### Crystals that contain calcium: bulk modulus, transverse speed of sound and shear modulus

Below are 21 crystals that contain calcium. For each, the bulk modulus, transverse speed of sound and shear modulus are given. The values come from PET-MAD-S 1.6 calculations in UPET 0.3.1.

| crystal | structure | bulk modulus (GPa) | transverse speed of sound (km/s) | shear modulus (GPa) |
|---|---|---|---|---|
| Ca6AsPN2 | Pmn2_1 | 63 | 3.79 | 42.32 |
| SrCaH4 | Pmc2_1 | 42 | 3.43 | 32.17 |
| SrCa3Mg8 | P3m1 | 28 | 3.12 | 18.37 |
| CaClF | P4/nmm | 51 | 2.92 | 25.90 |
| CaLi | CsCl type | 16 | 2.87 | 10.19 |
| Sr2Ca2SiGe | Pmn2_1 | 36 | 2.81 | 25.58 |
| CaCuAs | P-62m | 64 | 2.78 | 40.37 |
| Ca3Ag3As2P | P-6 | 66 | 2.71 | 40.52 |
| Ca6Ag6SbAsP4 | P-6 | 65 | 2.70 | 38.73 |
| BaCa3Cl4F4 | I4mm | 48 | 2.41 | 20.15 |
| Ca4SnBi | P4mm | 30 | 2.27 | 20.90 |
| CaHgF4 | P4/mmm | 93 | 2.24 | 31.60 |
| CaPd2 | cubic Laves | 100 | 2.16 | 34.29 |
| CaCd | CsCl type | 35 | 2.10 | 20.08 |
| CaPd | CsCl type | 63 | 2.05 | 23.87 |
| Ca2AuC | Cmcm | 56 | 1.92 | 21.24 |
| CaCd2Sb2 | P-3m1 | 42 | 1.91 | 21.27 |
| CaSnNCl | R3m | 30 | 1.91 | 14.56 |
| CaCuAuSn2 | P2/c | 67 | 1.65 | 21.20 |
| CaCuAuSn2 | P2/m | 68 | 1.63 | 20.68 |
| KCaI3 | P4/mbm | 17 | 1.49 | 7.79 |

The bulk modulus is highest for CaPd2, 100 GPa, and lowest for CaLi, 16 GPa. As a rule, the bulk modulus is higher where the shear modulus is higher. The rule is not strict.

Compare SrCaH4 and CaCuAuSn2 (P2/m). The shear modulus of SrCaH4 is higher: 32.17 GPa against 20.68 GPa. But its bulk modulus is lower: 42 GPa against 68 GPa. Ca6AsPN2 is also an exception. Its shear modulus is higher than that of CaHgF4, 42.32 GPa against 31.60 GPa. Yet its bulk modulus is lower: 63 GPa against 93 GPa.